**A table of volume per atom, density and formation energy for crystals that contain magnesium**

For 10 crystals that contain magnesium, volume per atom, density and formation energy were computed with SevenNet 0.13.0 at the SevenNet-l3i5 level and are collected below.

| crystal | structure | volume per atom (Å³) | density (g/cm³) | formation energy (eV/atom) |
|---|---|---|---|---|
| Mg4AgAu3 | Im-3m | 18.2 | 9.09 | -0.52 |
| Mg2Cd2SeS3 | Cm | 25.6 | 3.63 | -0.99 |
| MgCd2TeO6 | Fm-3m | 12.3 | 6.38 | -1.24 |
| Mg2Cd3O5 | C2/m | 12.1 | 6.37 | -1.62 |
| MgGeO2 | Cmc2_1 | 12.4 | 4.30 | -1.69 |
| MgGaInO4 | Imma | 12.0 | 5.38 | -1.97 |
| Mg4ZnO5 | I4/mmm | 9.8 | 4.13 | -2.42 |
| MgZnSi2O6 | C2/c | 11.4 | 3.52 | -2.52 |
| MgTi2O5 | Pmmn | 12.6 | 3.30 | -2.86 |
| ScAlMgO4 | R3m | 11.1 | 3.44 | -3.10 |

Crystals with a higher formation energy tend to have a higher density as well. This does not hold for Mg2Cd2SeS3 and MgGaInO4: Mg2Cd2SeS3 has the higher formation energy (-0.99 eV/atom against -1.97 eV/atom), but its density is lower (3.63 g/cm³ against 5.38 g/cm³).

Whether each of these crystals can be synthesised is not settled by such calculations. Some of them exist only on paper.